## Calculated band gaps for crystals of space group Pmm2 that contain oxygen

The table below lists the band gaps of 9 crystals of space group Pmm2 that contain oxygen, calculated with revPBE in GPAW 26.7.0. The crystal structures used here had been relaxed beforehand with PBEsol. Only the mean atomic mass stands apart from the calculated values, because it is determined by the formula.

```
crystal    band gap (eV)  mean atomic mass (u)
VPb2SbO6           0.000                  68.3
ZrHf2NbO8          0.000                  55.8
VSn2SbO6           0.000                  50.6
WSnO5              0.329                  54.6
Ba2NbBiO6          1.337                  67.3
NbSn2BiO6          1.743                  63.5
ZrHf2TiO8          2.394                  52.0
BaZr2SnO6          2.848                  53.4
BaHf2SnO6          3.282                  70.9
```

The 3 crystals that contain barium have a mean band gap of 2.489 eV, while the remaining ones average 0.744 eV. In this table, the mean atomic mass and the band gap show no clear relation to each other.